Maximum shift of a host atom, maximum atomic spin moment and maximum gap near the Fermi level of point defects in crystals that contain lithium

For 10 point defects in crystals that contain lithium, the table gives the maximum shift of a host atom, maximum atomic spin moment and maximum gap near the Fermi level that PBEsol calculations in Quantum ESPRESSO yield.

| crystal | crystal structure | defect | max. shift of a host atom (Å) | max. spin moment of an atom (μB) | max. gap near the Fermi level (eV) |
|---|---|---|---|---|---|
| LiO | P6_3/mmc | Li interstitial, cell of 33 atoms | 0.339 | 0.334 | 0.99 |
| Li3N | P6/mmm | Li vacancy (6-fold site), cell of 31 atoms | 0.537 | 0.290 | 1.01 |
| Li4CrMoO8 | Amm2 | Cr-on-Li antisite (site 2 of 3), cell of 28 atoms | 0.248 | 2.074 | 1.23 |
| NaLi3H8N4 | I-4 | Li vacancy (6-fold site), cell of 31 atoms | 0.538 | 0.136 | 1.80 |
| LiZnPS4 | I-4 | Zn-on-P antisite, cell of 35 atoms | 0.275 | 0.325 | 2.26 |
| LiAsF6 | R-3 | F interstitial, cell of 33 atoms | 0.441 | 0.704 | 2.66 |
| Li2TiO3 | Immm | Ti vacancy, cell of 29 atoms | 0.293 | 0.439 | 2.86 |
| LiNbO3 | R3c | Li vacancy, cell of 39 atoms | 0.139 | 0.096 | 3.26 |
| Li7NbO6 | R3 | Li vacancy (site 3 of 3), cell of 27 atoms | 0.196 | 0.141 | 3.82 |
| Li6MgF8 | Fm-3m | F vacancy (5-fold site), cell of 29 atoms | 0.115 | 0.032 | 5.42 |

The smallest maximum shift of a host atom belongs to the F vacancy in Li6MgF8 (0.115 Å), the largest maximum shift of a host atom to the Li vacancy in NaLi3H8N4 (0.538 Å). Crystals with a larger maximum shift of a host atom mostly have a smaller maximum gap near the Fermi level. The tendency does not hold for the Li vacancy in NaLi3H8N4 and the Li interstitial in LiO. Although the Li vacancy in NaLi3H8N4 has a larger maximum shift of a host atom (0.538 Å against 0.339 Å), its maximum gap near the Fermi level is larger than that of the Li interstitial in LiO (1.80 eV against 0.99 eV). On average, the maximum shift of a host atom is 0.243 Å for the 5 crystals that contain oxygen and 0.381 Å for the rest.